# Poisson's ratio, transverse speed of sound and Young's modulus across crystals that contain niobium

This brief covers 10 crystals that contain niobium. The Poisson's ratio, transverse speed of sound and Young's modulus in the table come from my PBEsol calculations in VASP 6.6.1. The column for mean atomic mass is derived from each formula, not computed.

| crystal | structure | Poisson's ratio | transverse speed of sound (km/s) | Young's modulus (GPa) | mean atomic mass (u) |
|---|---|---|---|---|---|
| NbCu2Pt | P4/mmm | 0.439 | 1.418 | 70.6 | 103.77 |
| TiNbN2 | P4/mmm | 0.269 | 4.971 | 441.4 | 42.20 |
| Nb2SiS | P6_3/mmc | 0.322 | 3.325 | 188.9 | 61.49 |
| NbAlO4 | I-4m2 | 0.338 | 3.880 | 179.7 | 30.65 |
| HfNbC | R3m | 0.371 | 2.215 | 142.6 | 94.47 |
| Nb2VB6 | R-3m | 0.201 | 5.903 | 536.0 | 33.51 |
| TiNbSi | P-62m | 0.278 | 3.952 | 240.7 | 56.29 |
| NbCu3Te4 | I-42m | 0.432 | 1.180 | 25.1 | 99.24 |
| Na2NbBiO6 | R3 | 0.274 | 3.367 | 170.6 | 44.39 |
| NaNbO3 | R-3 | 0.290 | 3.087 | 104.6 | 32.78 |

Nb2VB6 has the highest Young's modulus here (536.0 GPa), while NbCu3Te4 has the lowest (25.1 GPa). The Young's modulus and the transverse speed of sound tend to rise together in this table. Compare Nb2SiS with NbAlO4: Nb2SiS has the higher Young's modulus (188.9 GPa versus 179.7 GPa), but a transverse speed of sound (3.325 km/s) that is lower than that of NbAlO4 (3.880 km/s).